Overview of maximum atomic spin moment and gap between filled and empty levels for point defects in crystals that contain carbon

Here we collect 7 point defects in crystals that contain carbon and their maximum atomic spin moment and gap between filled and empty levels. Every value was calculated with HSE06@PBE, using GPAW. We relaxed the structures with r2SCAN first and then ran the calculations on them.

| crystal | crystal structure | defect | max. spin moment of an atom (μB) | gap between filled and empty levels (eV) |
|---|---|---|---|---|
| CaCO3 | R-3c | Cl-doped, cell of 40 atoms | 0.242 | 2.998 |
| SiCO4 | I4_1md | 12.5% Ga | 0.252 | 0.734 |
| CsCSN | Pnma | Ga-doped, cell of 32 atoms | 0.286 | 2.110 |
| Na2PdC2 | P-3m1 | C vacancy, cell of 29 atoms | 0.296 | 1.092 |
| Cs2PtC2 | P-3m1 | C vacancy, cell of 29 atoms | 0.338 | 1.468 |
| BaC2S2N2 | C2/c | C vacancy, cell of 27 atoms | 0.388 | 2.599 |
| SrC2 | C2/c | C vacancy, cell of 23 atoms | 0.472 | 1.223 |

Sorting by maximum atomic spin moment does not bring the gap between filled and empty levels into any recognisable order. The maximum atomic spin moment ranges from 0.242 μB for Cl-doped CaCO3 up to 0.472 μB for the C vacancy in SrC2.